Below are the formation energy and basal-plane product of resistivity and mean free path of 11 crystals that contain lithium, each calculated with PBEsol using VASP.

```
crystal           formation energy (eV/atom)  basal-plane product of resistivity and mean free path (×10⁻¹⁶ Ω m²)
Li2Pt (P6/mmm)                       -0.4917                                                                 25.3
Li2Pd (P6/mmm)                       -0.3318                                                                 20.2
LiZnGe (P6_3mc)                      -0.2064                                                                 17.6
Na2Li (I4/mcm)                        0.0499                                                                 15.1
Li2YB2C (I4/mmm)                     -0.1785                                                                 13.0
LiInPt2 (P4/mmm)                     -0.5945                                                                 11.3
LiPt5 (P6/mmm)                       -0.0594                                                                 11.2
Li2CdAg3 (P-3m1)                     -0.1835                                                                 10.5
LiCd2Ag3 (P-3m1)                     -0.1391                                                                  9.7
SrLiO2 (P4/mmm)                      -1.9614                                                                  7.3
LiIr (WC type)                       -0.1954                                                                  5.3
```

Li2Pt has the largest basal-plane product of resistivity and mean free path here (25.3 ×10⁻¹⁶ Ω m²), while LiIr has the smallest (5.3 ×10⁻¹⁶ Ω m²). I find no clear link between the formation energy and the basal-plane product of resistivity and mean free path for these crystals.